Computed density and mean nearest-neighbour distance across crystals that contain cobalt

Using VASP with PBEsol, we calculated the density and mean nearest-neighbour distance of 15 crystals that contain cobalt. The results are tabulated here.

| crystal | structure | density (g/cm³) | mean nearest-neighbour distance (Å) |
|---|---|---|---|
| ZnCr4CoO8 | F-43m | 5.3 | 1.97 |
| Fe3CoPt | P4mm | 11.7 | 2.49 |
| MnCoS2 | R-3m | 5.5 | 2.35 |
| SrMnCoAs2 | I-4m2 | 6.5 | 2.50 |
| Al3CoIr2 | P-3m1 | 11.4 | 2.52 |
| Sr2MnCoO6 | P4/mmm | 5.9 | 2.03 |
| NbCo4W | P-6m2 | 11.9 | 2.45 |
| Co2Sn3 | P-4c2 | 9.0 | 2.52 |
| CoW7 | Im-3m | 18.4 | 2.70 |
| Co2NiCu2 | R3m | 9.4 | 2.44 |
| Fe2CoRh | Cmmm | 9.5 | 2.47 |
| MnCo2Pb | Heusler | 11.6 | 2.60 |
| Fe2CoPtB4 | Pm | 10.2 | 1.97 |
| Nb2CoSi2 | Immm | 7.2 | 2.40 |
| CoPtW6 | P4/mmm | 18.9 | 2.73 |

In general, mean nearest-neighbour distance and density rise together in this set. For SrMnCoAs2 and Fe2CoPtB4, the trend is reversed: 2.50 Å against 1.97 Å in mean nearest-neighbour distance, but 6.5 g/cm³ against 10.2 g/cm³ in density, so the density of SrMnCoAs2 is lower.